Calculated change in volume per atom and density of states near the Fermi level of 11 point defects in crystals that contain titanium are given below. Method: PBEsol. Program: VASP 6.6.1.

```
crystal     crystal structure                                           defect  change in volume (%)  DOS within 0.4 eV of the Fermi level (states/eV per atom)
Ti8C5                    R-3m                       Se-doped, cell of 26 atoms                 6.756                                                      0.488
ZrHf2Ti4N7               I4mm                                         7.14% Cl                 5.744                                                      0.389
Ti3TaSi4                 Pmmm                       Sn-doped, cell of 32 atoms                 1.966                                                      0.576
TiTa2NbC4                Cmmm                                          12.5% B                 1.103                                                      0.319
TiSi                     Cmmm                       Sc-doped, cell of 32 atoms                 1.101                                                      0.602
TiN                 rock salt                                         6.25% Nb                 0.866                                                      0.393
Ti2SnC               P6_3/mmc  25% B, +1.6% biaxial strain in the (0001) plane                 0.621                                                      0.449
Zr2TiN3                 P-3m1                       Mo-doped, cell of 24 atoms                 0.180                                                      0.347
TiTaAl2                P4/mmm                       Ga-doped, cell of 32 atoms                -0.219                                                      0.612
TiNbAl6                  C2/m                                         5.56% Zn                -0.335                                                      0.358
Ti3Ga4Mo3                Amm2                                         12.5% Si                -0.774                                                      0.463
```

- The highest density of states near the Fermi level belongs to Ga-doped TiTaAl2, at 0.612 states/eV per atom. The lowest belongs to TiTa2NbC4 with 12.5% B, at 0.319 states/eV per atom.
- No clear connection between change in volume per atom and density of states near the Fermi level is apparent here.
- For TiTa2NbC4 with 12.5% B and Sc-doped TiSi, change in volume per atom is almost the same (1.103 %, 1.101 %), while density of states near the Fermi level is clearly not (0.319 states/eV per atom, 0.602 states/eV per atom).